Calculated values of minimum direct gaps for 11 crystals of three elements follow. Method: PBE, program: GPAW 26.7.0. Before the calculations, each structure was relaxed using PBEsol. Mean atomic mass comes from the formula, not from the calculations.

```
crystal   structure  minimum direct gap (eV)  mean atomic mass (u)
Ge5SnTe6         Pm                     0.28                   104
TiZnI6          R-3                     0.55                   109
Zr3TiS8       I-42m                     0.76                    48
Al5InSb6       Pmm2                     1.15                    82
V2Cd2O7       Fd-3m                     1.77                    40
AlGa2P3       I-4m2                     1.81                    43
CaTiO3         Pnma                     2.48                    27
ScBiO3           Cc                     2.80                    60
CaWO4        I4_1/a                     4.11                    48
ScAl3O6       P-3m1                     4.33                    22
ScAlO3          R32                     4.58                    24
```

The minimum direct gap is largest for ScAlO3 at 4.58 eV and smallest for Ge5SnTe6 at 0.28 eV. Where the mean atomic mass is higher, the minimum direct gap is usually smaller.

The trend breaks for ScBiO3 and V2Cd2O7. Although the mean atomic mass of ScBiO3 is higher, at 60 u against 40 u, its minimum direct gap of 2.80 eV is larger than the 1.77 eV of V2Cd2O7. The 6 crystals that contain oxygen have a mean minimum direct gap of 3.35 eV, the others one of 0.91 eV.